Here are 8 films with (11-20) faces with their net spin moment per atom, density of states near the Fermi level and work function. Every value comes from a PBEsol calculation in VASP 6.6.1.

<table>
<tr><th>crystal</th><th>crystal structure</th><th>film</th><th>net moment per atom (μB)</th><th>DOS within 0.2 eV of the Fermi level (states/eV per atom)</th><th>work function (eV)</th></tr>
<tr><td>V2C(11-20)</td><td>CdI2 type</td><td>7.2 Å</td><td>0.2</td><td>0.7</td><td>3.795</td></tr>
<tr><td>NbVN2(11-20)</td><td>P-6m2</td><td>7.1 Å</td><td>0.2</td><td>0.4</td><td>4.005</td></tr>
<tr><td>Na2MnN2(11-20)</td><td>P-3m1</td><td>8.9 Å</td><td>0.3</td><td>0.2</td><td>2.053</td></tr>
<tr><td>AlCo(11-20)</td><td>WC type</td><td>5.4 Å</td><td>0.3</td><td>0.9</td><td>4.204</td></tr>
<tr><td>CoAg(11-20)</td><td>R-3m</td><td>8.0 Å</td><td>0.8</td><td>1.2</td><td>4.251</td></tr>
<tr><td>CaMn2Sb2(11-20)</td><td>P-3m1</td><td>6.3 Å</td><td>1.2</td><td>0.7</td><td>3.855</td></tr>
<tr><td>Co6Cu(11-20)</td><td>R-3m</td><td>6.1 Å</td><td>1.5</td><td>1.1</td><td>4.594</td></tr>
<tr><td>FePt(11-20)</td><td>R-3m</td><td>6.7 Å</td><td>1.7</td><td>1.0</td><td>4.751</td></tr>
</table>

Sort by density of states near the Fermi level and the work function mostly climbs along, though a few crystals step out of line. Compare CoAg(11-20) and FePt(11-20). The density of states near the Fermi level of CoAg(11-20) is higher (1.2 states/eV per atom against 1.0 states/eV per atom), but its work function is smaller (4.251 eV against 4.751 eV). Looking at density of states near the Fermi level, the range runs from 0.2 states/eV per atom for Na2MnN2(11-20) up to 1.2 states/eV per atom for CoAg(11-20). Averaged over the 3 crystals that contain cobalt, the density of states near the Fermi level is 1.1 states/eV per atom, against 0.6 states/eV per atom for the rest.